Calculated elastic constant C11 and Young's modulus of crystals that contain strontium

For 11 crystals that contain strontium, elastic constant C11 and Young's modulus were computed with SevenNet at the SevenNet-l3i5 level and are collected below.

| crystal | structure | C11 (GPa) | Young's modulus (GPa) |
|---|---|---|---|
| SrZrAl2O6 | P4/mmm | 300 | 281.5 |
| Sr2ZrTiO6 | P4/mmm | 278 | 229.3 |
| SrCa3O4 | R-3m | 178 | 155.7 |
| SrFeCO2 | P4/mmm | 168 | 102.0 |
| SrBi2O6 | P-31m | 144 | 80.6 |
| Sr4Al6O13 | I-43m | 123 | 81.0 |
| Sr2NiCuSb2 | P-6m2 | 103 | 60.1 |
| SrAl2 | cubic Laves | 81 | 56.7 |
| Sr6SiGeO2 | P4/mmm | 74 | 58.2 |
| BaSrIN | R3m | 59 | 43.9 |
| Sr5AlHg4 | P4/mmm | 44 | 36.7 |

The highest Young's modulus in the table belongs to SrZrAl2O6 (281.5 GPa), the lowest to Sr5AlHg4 (36.7 GPa). Crystals with a higher Young's modulus tend to have a higher elastic constant C11 as well.

For Sr4Al6O13 and SrBi2O6, the trend is reversed: 81.0 GPa against 80.6 GPa in Young's modulus, but 123 GPa against 144 GPa in elastic constant C11, so the elastic constant C11 of Sr4Al6O13 is lower. On average, Young's modulus is 141.2 GPa for the 7 crystals that contain oxygen and 49.4 GPa for the rest.